**Calculated work function and net spin moment per atom of films that contain cobalt**

In what follows, 7 films that contain cobalt are compared by their work function and net spin moment per atom, all calculated with LDA in VASP. Structural relaxation preceded these calculations and was done with PBEsol.

| crystal | crystal structure | film | work function (eV) | net moment per atom (μB) |
|---|---|---|---|---|
| Al2Co(11-20) | CdI2 type | 6.9 Å | 4.3 | 0.218 |
| CaCo2As2(101) | I4/mmm | 7.4 Å | 4.7 | 0.000 |
| Co2C(100) | Pnnm | 8.6 Å | 5.0 | 0.235 |
| TiCo3(111) | – | 8 Å, Co at the surface | 5.1 | 0.623 |
| Fe2CoNi(110) | P4/mmm | 4.1 Å | 5.1 | 2.009 |
| FeCo(010) | Cmmm | 4.0 Å | 5.2 | 2.212 |
| CoPd(10-10) | – | 9 Å, Co at the surface | 5.2 | 1.093 |

Where the work function is larger, the net spin moment per atom is usually larger too. Against this tendency, CaCo2As2(101) has a larger work function than Al2Co(11-20) (4.7 eV against 4.3 eV) but a smaller net spin moment per atom (0.000 μB against 0.218 μB).